Covered here: 10 crystals of space group P3m1 that contain phosphorus, each with its lattice parameter a and density as calculated by WC in SIESTA.

| crystal | a (Å) | density (g/cm³) |
|---|---|---|
| Ta2NbMoP4 | 3.2773 | 9.2 |
| In2PN | 3.8471 | 5.5 |
| In2AsP | 4.2410 | 5.1 |
| Ga2PN | 3.5351 | 4.8 |
| Ga2AsP | 3.9362 | 4.7 |
| GaBPN | 3.1980 | 4.4 |
| CaMg2BiP | 4.5029 | 4.3 |
| Al4B4As3P5 | 3.5678 | 3.3 |
| Al2GaP2N | 3.6211 | 3.2 |
| Al2PN | 3.4943 | 2.7 |

Here, density and lattice parameter a show no consistent connection. Values of lattice parameter a range from 3.1980 Å for GaBPN up to 4.5029 Å for CaMg2BiP. Whether every one of these crystals can be made is not shown by calculations like these, and some exist only on paper.